## Computed formation energy, density and mean nearest-neighbour distance of crystals that contain molybdenum

Calculations with PBEsol, run in GPAW 26.7.0, gave the formation energy, density and mean nearest-neighbour distance of 9 crystals that contain molybdenum, which are listed in the table.

| crystal | formation energy (eV/atom) | density (g/cm³) | mean nearest-neighbour distance (Å) |
|---|---|---|---|
| Mo3Si4Ge2 (C2) | −0.429 | 7.299 | 2.5671 |
| Pt3Mo2 (P-3m1) | 0.071 | 16.924 | 2.7239 |
| Mo6C5 (C2/m) | −0.041 | 8.694 | 2.0713 |
| Mo2AlC (P6_3/mmc) | −0.221 | 7.357 | 2.2680 |
| Fe2CoMo3B3 (Amm2) | −0.433 | 8.938 | 2.2107 |
| TiAlWMo (F-43m) | −0.119 | 9.611 | 2.7098 |
| FeCoPtMo (P4/nmm) | −0.113 | 12.957 | 2.5995 |
| InFeMo (I4mm) | 0.155 | 9.679 | 2.5702 |
| WMo3 (Immm) | −0.006 | 12.710 | 2.7140 |

Crystals with a higher formation energy mostly had a higher density as well. The tendency did not hold for Mo6C5 and TiAlWMo. Although the formation energy of Mo6C5 was higher (−0.041 eV/atom, compared with −0.119 eV/atom), its density came out lower (8.694 g/cm³, compared with 9.611 g/cm³).